### Calculated band gap, elastic constant C33 and elastic constant C44 of crystals of three elements

This page collects band gap, elastic constant C33 and elastic constant C44 for 10 crystals of three elements. All values come from PBE+D3(BJ) calculations in GPAW.

| crystal | structure | band gap (eV) | C33 (GPa) | C44 (GPa) |
|---|---|---|---|---|
| WSeS | P6_3mc | 0.802 | 69 | 23.30 |
| HgIBr | P-4m2 | 0.931 | 15 | 5.45 |
| MgSnO2 | I4mm | 1.894 | 88 | 13.33 |
| Ti2SeS3 | P3m1 | 0.000 | 58 | 21.26 |
| Mg2AsBr | R3m | 0.185 | 33 | 8.58 |
| GeSeS | P6_3mc | 0.000 | 34 | 11.05 |
| GaCuS2 | P4/mmm | 0.000 | 184 | 49.52 |
| Sb2I3Cl3 | P31m | 2.188 | 16 | 3.43 |
| Al2SeS | P6_3mc | 1.205 | 38 | 8.64 |
| Ni2TeSe | P4mm | 0.000 | 80 | 29.33 |

Of all crystals in the table, GaCuS2 has the highest elastic constant C44 (49.52 GPa) and Sb2I3Cl3 the lowest (3.43 GPa). The table shows a tendency for elastic constant C44 and elastic constant C33 to rise together. One departure is seen for WSeS, whose elastic constant C44 of 23.30 GPa is higher than the 13.33 GPa of MgSnO2, while its elastic constant C33 of 69 GPa is lower than the 88 GPa of MgSnO2. Measured band gaps are usually larger than those from PBE+D3(BJ).